# Computed change in volume per atom, distance to the site's neighbours and substitution energy of selected oxygen-doped crystals that contain phosphorus

This table gives calculated values of the change in volume per atom, distance to the site's neighbours and substitution energy for 10 oxygen-doped crystals that contain phosphorus. All calculations were carried out with MACE-MPA-0 in MACE.

```
crystal,crystal structure,defect,change in volume (%),mean distance to neighbours (Å),substitution energy (eV)
MgRh6P4,P-6m2,"O-doped, cell of 33 atoms",0.304,2.63,3.645
TaNb3P4,C2,"O-doped, cell of 32 atoms",-0.861,2.41,0.317
BP,zinc blende,"O-doped, cell of 54 atoms",-0.529,1.90,-0.134
GaIn4SbP4,R3m,"O-doped, cell of 30 atoms",-2.312,2.29,-1.164
GaP,wurtzite,"O-doped, cell of 36 atoms",-2.573,2.15,-1.164
B4PN3,Cm,"O-doped, cell of 32 atoms",0.463,1.82,-1.484
AlGaSbP,R3m,"O-doped, cell of 28 atoms",0.202,2.64,-1.730
Al2PN,P3m1,"O-doped, cell of 36 atoms",1.767,2.22,-2.062
AlGa5P3N3,P3m1,"O-doped, cell of 36 atoms",2.177,2.24,-2.285
CeP,rock salt,"O-doped, cell of 32 atoms",-2.365,2.76,-2.296
```

O-doped MgRh6P4 has the highest substitution energy in the table, at 3.645 eV, whereas the lowest substitution energy belongs to O-doped CeP, at -2.296 eV. No clear trend links the substitution energy to the change in volume per atom in these results. The defects considered here carry no charge. Their energies are given for atoms exchanged with the pure elements.